The table lists mean nearest-neighbour distance and density for 10 crystals that contain nitrogen, calculated with r2SCAN in VASP. The column for mean atomic mass is derived from the composition alone.

<table>
<tr><th>crystal</th><th>structure</th><th>mean nearest-neighbour distance (Å)</th><th>density (g/cm³)</th><th>mean atomic mass (u)</th></tr>
<tr><td>ScAlN2</td><td>Pmn2_1</td><td>1.94</td><td>3.480</td><td>25</td></tr>
<tr><td>TiSiN2</td><td>R-3m</td><td>1.98</td><td>5.048</td><td>26</td></tr>
<tr><td>Al5InN6</td><td>P3m1</td><td>1.90</td><td>4.124</td><td>28</td></tr>
<tr><td>Al2In2AsN3</td><td>Pm</td><td>2.03</td><td>5.399</td><td>50</td></tr>
<tr><td>YInN2</td><td>P4/mmm</td><td>2.40</td><td>6.981</td><td>58</td></tr>
<tr><td>ZrHf2TiN4</td><td>I-4m2</td><td>2.22</td><td>10.194</td><td>69</td></tr>
<tr><td>Zr2Hf3TiN6</td><td>C2/m</td><td>2.22</td><td>10.282</td><td>71</td></tr>
<tr><td>ZrTaN2</td><td>Pmma</td><td>2.24</td><td>11.041</td><td>75</td></tr>
<tr><td>ZrHf5N6</td><td>P-6m2</td><td>2.26</td><td>12.735</td><td>89</td></tr>
<tr><td>Ta3CN2</td><td>C2/m</td><td>2.18</td><td>14.810</td><td>97</td></tr>
</table>

On the whole, density follows mean atomic mass. Entries with a higher mean atomic mass mostly show a higher density. Al5InN6 and TiSiN2 deviate from this tendency. Al5InN6 has the higher mean atomic mass of the two (28 u against 26 u), yet its density is lower than that of TiSiN2 (4.124 g/cm³ against 5.048 g/cm³). Al5InN6 is less dense than TiSiN2 although its atoms are heavier. The reason is the larger volume per atom of Al5InN6: 11.200 Å³ against 8.550 Å³. Since density is mean atomic mass divided by volume per atom, the larger volume more than offsets the higher mass. Averaged over the 3 crystals that contain aluminium, the density is 4.334 g/cm³. Averaged over the rest, it is 10.156 g/cm³.